Results for films with (001) faces that contain nitrogen: density of states near the Fermi level, work function and mean nearest-neighbour distance

Each of the 10 films with (001) faces that contain nitrogen in the table has been treated with PBEsol in VASP, and the density of states near the Fermi level, work function and mean nearest-neighbour distance given there are the results of these calculations.

| crystal | crystal structure | film | DOS within 0.2 eV of the Fermi level (states/eV per atom) | work function (eV) | mean nearest-neighbour distance (Å) |
|---|---|---|---|---|---|
| Al3B2N5(001) | – | 10 Å, B at the surface | 0.1 | 7.120 | 1.78 |
| TaSeN(001) | P2_1/c | 8.4 Å | 0.1 | 5.635 | 2.14 |
| Hf2NbN3(001) | Immm | 4.7 Å | 0.7 | 3.805 | 2.17 |
| Hf3C2N(001) | Immm | 19.4 Å | 0.3 | 3.783 | 2.24 |
| Ti2N(001) | I4_1/amd | 11.0 Å | 0.6 | 3.604 | 2.04 |
| ScN(001) | rock salt | 11.2 Å | 0.0 | 3.575 | 2.19 |
| Ti2CrN3(001) | Immm | 8.8 Å | 0.4 | 3.405 | 2.01 |
| Zr2N(001) | rutile | 6.5 Å | 0.9 | 3.123 | 2.13 |
| Zr2TaC2N(001) | I4/mmm | 20.5 Å | 0.3 | 2.996 | 2.20 |
| TiN(001) | rock salt | 12.6 Å | 0.4 | 2.967 | 2.06 |

The largest mean nearest-neighbour distance in the table, 2.24 Å, belongs to Hf3C2N(001), whereas Al3B2N5(001) has the smallest, 1.78 Å. In this set, knowing the density of states near the Fermi level of a crystal says little about its mean nearest-neighbour distance.